### Results: maximum shift of a host atom and outward shift of the neighbours for point defects in crystals that contain magnesium

Below are the maximum shift of a host atom and outward shift of the neighbours for 9 point defects in crystals that contain magnesium. All values are my own calculations, done with PET-OMAD-S in UPET 0.3.1.

| crystal | crystal structure | defect | max. shift of a host atom (Å) | mean outward shift of neighbours (Å) |
|---|---|---|---|---|
| MgCdAg2 | Heusler | Cd-on-Mg antisite, cell of 32 atoms | 0.0 | 0.013 |
| MgZn3O4 | Pm-3m | Mg-on-Zn antisite, cell of 32 atoms | 0.0 | −0.017 |
| MgAg | R-3m | Ag vacancy, cell of 31 atoms | 0.1 | −0.008 |
| Mg2Zn2SeS3 | P3m1 | Se-on-S antisite (next to 3 Mg and 1 Zn), cell of 32 atoms | 0.1 | 0.081 |
| Li4Mg2SnPb | R-3m | Sn vacancy, cell of 31 atoms | 0.1 | −0.034 |
| Rb2Mg2BiSb | P4mm | Bi vacancy, cell of 23 atoms | 0.1 | −0.090 |
| CaMg2 | P6_3/mmc | Ca vacancy, cell of 35 atoms | 0.1 | −0.001 |
| MgAlAu2 | P6_3/mmc | Au-on-Al antisite, cell of 32 atoms | 0.1 | 0.114 |
| Mg3Sn | P6_3/mmc | Sn-on-Mg antisite, cell of 24 atoms | 0.1 | 0.018 |

The outward shift of the neighbours and the maximum shift of a host atom do not appear to be related in any clear way here. Of all entries, the Au-on-Al antisite in MgAlAu2 comes out with the largest outward shift of the neighbours (0.114 Å). The smallest outward shift of the neighbours is that of the Bi vacancy in Rb2Mg2BiSb, at −0.090 Å.